The table below gives the ionisation energy, electron affinity and minimum direct gap of 7 films with (11-20) faces that contain sulfur, as calculated with PBE0@PBE in GPAW 26.7.0. All structures used here had first been relaxed with r2SCAN.

```
crystal	crystal structure	film	ionisation energy (eV)	electron affinity (eV)	minimum direct gap (eV)
Cd2HgS3(11-20)	P3m1	4.1 Å	6.819	3.5	3.4
Ba2Li2CS(11-20)	P-6m2	8.3 Å	2.933	1.9	1.0
KBiS2(11-20)	R-3m	6.1 Å	4.973	2.9	2.0
MgCdSeS(11-20)	P3m1	8.3 Å	7.037	3.3	3.7
GeSnSeS(11-20)	R3m	6.0 Å	5.603	3.7	2.4
Mg3Se2S(11-20)	P3m1	6.2 Å	6.979	2.6	4.4
KInS2(11-20)	R-3m	7.9 Å	6.281	2.2	4.2
```

The ionisation energy and the minimum direct gap broadly rise together: the crystals with a higher ionisation energy mostly have a larger minimum direct gap. An exception is seen with Cd2HgS3(11-20) and KInS2(11-20): Cd2HgS3(11-20) has the higher ionisation energy (6.819 eV against 6.281 eV), yet its minimum direct gap (3.4 eV) is smaller than that of KInS2(11-20) (4.2 eV). The minimum direct gap is largest for Mg3Se2S(11-20) (4.4 eV) and smallest for Ba2Li2CS(11-20) (1.0 eV).